## Substitution energy, change in volume per atom and distance to the site's neighbours of point defects in crystals that contain nitrogen

The table below lists the substitution energy, change in volume per atom and distance to the site's neighbours of 8 point defects in crystals that contain nitrogen, all calculated with MACE-MPA-0 in MACE.

| crystal | crystal structure | defect | substitution energy (eV) | change in volume (%) | mean distance to neighbours (Å) |
|---|---|---|---|---|---|
| SiGe5N8 | R-3m | O-doped, cell of 28 atoms | -1.69 | 1.572 | 2.0442 |
| Ge2SiN4 | I-42d | Al-doped, cell of 28 atoms | -2.01 | -0.795 | 1.8810 |
| Hf2TiN3 | P2_1/m | C-doped, cell of 24 atoms | 1.27 | 0.240 | 2.2281 |
| Nb3Ga3N8 | Pm | Ge-doped, cell of 28 atoms | 0.96 | -1.115 | 1.8861 |
| V2N3 | P-3m1 | Mn-doped, cell of 35 atoms | 1.75 | -0.131 | 1.9925 |
| Hf5C2N3 | R-3m | P-doped, cell of 30 atoms | 2.52 | 3.012 | 2.4622 |
| Sc3Al2N5 | C2/m | Sr-doped, cell of 30 atoms | 4.57 | 4.003 | 2.3984 |
| AlGa2N3 | P3m1 | C-doped, +4.5% biaxial strain in the (0001) plane, cell of 24 atoms | 2.45 | 0.175 | 1.9927 |

In general, the change in volume per atom and the distance to the site's neighbours go up together, although not in every case. This does not hold for O-doped SiGe5N8 and C-doped Hf2TiN3, though: the change in volume per atom of O-doped SiGe5N8 is larger (1.572 % compared with 0.240 %), yet its distance to the site's neighbours is smaller than that of C-doped Hf2TiN3 (2.0442 Å compared with 2.2281 Å). For these neutral defects, the energies assume that atoms are exchanged with the pure elements.